For 12 point defects in crystals that contain iron, the outward shift of the neighbours and maximum shift of a host atom were obtained from MACE-MPA-0 calculations carried out with MACE 0.3.16, and the results are collected in the following table.

<table>
<tr><th>crystal</th><th>crystal structure</th><th>defect</th><th>mean outward shift of neighbours (Å)</th><th>max. shift of a host atom (Å)</th></tr>
<tr><td>TiFe2Sn</td><td>Heusler</td><td>Sn vacancy, cell of 31 atoms</td><td>−0.12</td><td>0.122</td></tr>
<tr><td>NaFeAs</td><td>P4/nmm</td><td>Fe vacancy, cell of 23 atoms</td><td>−0.12</td><td>0.214</td></tr>
<tr><td>CaFe2As2</td><td>I4/mmm</td><td>Fe vacancy, cell of 24 atoms</td><td>−0.10</td><td>0.103</td></tr>
<tr><td>YHfFe4</td><td>F-43m</td><td>Y vacancy, cell of 23 atoms</td><td>−0.09</td><td>0.342</td></tr>
<tr><td>Fe4Co3Ni</td><td>I4/mmm</td><td>Ni vacancy, cell of 31 atoms</td><td>−0.07</td><td>0.074</td></tr>
<tr><td>MnAlFe2</td><td>Heusler</td><td>Mn-on-Al antisite, cell of 32 atoms</td><td>−0.05</td><td>0.053</td></tr>
<tr><td>FeHgPt2</td><td>P4/mmm</td><td>Fe vacancy, cell of 31 atoms</td><td>−0.05</td><td>0.056</td></tr>
<tr><td>YAl8Fe4</td><td>I4/mmm</td><td>Al vacancy (14-fold site), cell of 25 atoms</td><td>−0.01</td><td>0.202</td></tr>
<tr><td>LaFeSi</td><td>P4/nmm</td><td>Fe vacancy, cell of 23 atoms</td><td>0.00</td><td>0.077</td></tr>
<tr><td>FeNiP</td><td>P-62m</td><td>Fe-on-P antisite (next to 3 Fe and 6 Ni), cell of 27 atoms</td><td>0.05</td><td>0.097</td></tr>
<tr><td>FeCuIr4Se8</td><td>F-43m</td><td>Se vacancy (next to 1 Cu and 3 Ir), cell of 27 atoms</td><td>0.08</td><td>0.723</td></tr>
<tr><td>Fe2SbAsO6</td><td>R3m</td><td>Fe vacancy (6-fold site), cell of 29 atoms</td><td>0.16</td><td>0.400</td></tr>
</table>

The values of the maximum shift of a host atom and the outward shift of the neighbours vary independently of each other in this table, as far as can be seen.